## Table of maximum gap near the Fermi level and maximum atomic spin moment for point defects in crystals that contain silicon

We calculated the maximum gap near the Fermi level and maximum atomic spin moment of 11 point defects in crystals that contain silicon with HSEsol. The runs were done in VASP. The table shows the results. Before these calculations, the structures were relaxed with PBEsol.

```
crystal    crystal structure                                           defect  max. gap near the Fermi level (eV)  max. spin moment of an atom (μB)
Si3N4                  I-43d                      N vacancy, cell of 27 atoms                                2.41                               0.1
Li2SiO3               Cmc2_1                     Si vacancy, cell of 35 atoms                                4.19                               0.8
LuNbSi2O8              I-4m2                       Ga-doped, cell of 36 atoms                                3.94                               0.1
SiGe5N8                   Pm       Ge vacancy (site 4 of 5), cell of 27 atoms                                1.56                               0.8
SiO2                P4_2/mnm                     Si vacancy, cell of 23 atoms                                5.73                               0.5
Ge2SiN4                  R3m                       Cr-doped, cell of 28 atoms                                2.02                               2.0
SiGeN2O                 P2_1                                          12.5% S                                2.03                               0.3
SnSiO4                  Cmmm                     Sn vacancy, cell of 23 atoms                                2.90                               0.3
Si2GeO6                   C2                       In-doped, cell of 36 atoms                                5.49                               0.2
OsSi                      R3  12.5% Ir, +1% biaxial strain in the (111) plane                                0.58                               0.2
Si5GeN8                   Pm                                           10% Al                                4.94                               0.2
```

The maximum gap near the Fermi level is largest for the Si vacancy in SiO2 (5.73 eV) and smallest for OsSi with 12.5% Ir (0.58 eV). There is no clear link between the maximum atomic spin moment and the maximum gap near the Fermi level here. Mean maximum gap near the Fermi level of the 6 crystals that contain oxygen: 4.05 eV. Mean maximum gap near the Fermi level of the others: 2.30 eV.